Using the unnamed code with HSE06, we computed the density of states near the Fermi level, substitution energy and distance to the site's neighbours of 11 point defects in crystals that contain copper. The results are listed in the table.

```
crystal        crystal structure                      defect  DOS within 0.4 eV of the Fermi level (states/eV per atom)  substitution energy (eV)  mean distance to neighbours (Å)
CuRh2Si                  Heusler  Zn-doped, cell of 32 atoms                                                        0.2                    -0.868                             2.52
CuAu                      P4/mmm  Pt-doped, cell of 32 atoms                                                        0.2                    -0.396                             2.73
Cu3Ge                   P6_3/mmc  Ni-doped, cell of 24 atoms                                                        0.2                    -0.242                             2.60
Cu3BiSe4                   I-42m   W-doped, cell of 32 atoms                                                        0.2                    -0.055                             2.35
CuPt7                      Fm-3m  Pd-doped, cell of 32 atoms                                                        0.8                     0.036                             2.75
CuSn                   NiAs type  Al-doped, cell of 32 atoms                                                        0.2                     0.052                             2.63
TiAlCu2                  Heusler  Ga-doped, cell of 32 atoms                                                        0.3                     0.177                             2.61
NiCuPd4Sn2                  Pmmm  Ag-doped, cell of 32 atoms                                                        0.3                     0.519                             2.81
Cu2GeS3                     Imm2  As-doped, cell of 30 atoms                                                        0.1                     1.762                             2.34
Ti2Al2Cu2PtIr              P-4m2  Pb-doped, cell of 32 atoms                                                        0.4                     2.000                             2.78
La2CuO4                   I4/mmm   P-doped, cell of 35 atoms                                                        0.0                     5.668                             2.20
```

When the crystals were compared, those with a larger distance to the site's neighbours mostly also had a higher density of states near the Fermi level. The trend was broken by Pt-doped CuAu and Ga-doped TiAlCu2: although the distance to the site's neighbours of Pt-doped CuAu (2.73 Å) was larger than that of Ga-doped TiAlCu2 (2.61 Å), its density of states near the Fermi level (0.2 states/eV per atom) was lower than that of Ga-doped TiAlCu2 (0.3 states/eV per atom). Ag-doped NiCuPd4Sn2 and Pd-doped CuPt7 likewise went against the tendency. In our results Ag-doped NiCuPd4Sn2 showed the larger distance to the site's neighbours (2.81 Å versus 2.75 Å) together with a lower density of states near the Fermi level (0.3 states/eV per atom versus 0.8 states/eV per atom). Only neutral defects were considered, with energies given relative to exchanging atoms with the pure elements.